# The work function and surface energy of films that contain carbon

The table covers 15 films that contain carbon. Its columns give the work function and surface energy, as calculated with PBEsol in VASP.

```
crystal           crystal structure    film  work function (eV)  surface energy (J/m²)
TiNb4AlC2(11-20)              P-6m2   4.6 Å                3.71                  2.739
VSiC2(11-20)                   P3m1   6.2 Å                4.41                  2.428
Ge3C(11-20)                   P-6m2   5.4 Å                4.62                  0.353
Nb2CS(11-20)               P6_3/mmc   8.2 Å                4.08                  2.207
Zr4TaC5(110)                 I4/mmm   4.6 Å                3.14                  1.911
SiGe5C2(11-20)                 P3m1   5.4 Å                4.74                  0.745
Zr4P4C(100)                  I4/mmm   6.9 Å                4.15                  0.932
TaC(110)                  rock salt   7.9 Å                4.10                  3.641
HfTaC2(11-20)                  R-3m   4.8 Å                3.89                  3.927
Nb2CN(010)                     Pmmn   4.4 Å                3.41                  1.612
WMoC(001)                  P2_12_12  12.0 Å                4.40                  3.599
ZrNbCN(11-20)                  P3m1   6.2 Å                3.62                  3.171
Mg3RuC4(100)                   Immm   3.4 Å                2.95                  1.248
Ta3CN2(010)                      Cm   5.9 Å                4.42                  3.248
Ta2VC3(001)                    Immm   9.2 Å                4.05                  3.787
```

Knowing the work function of a crystal in this table says little about its surface energy.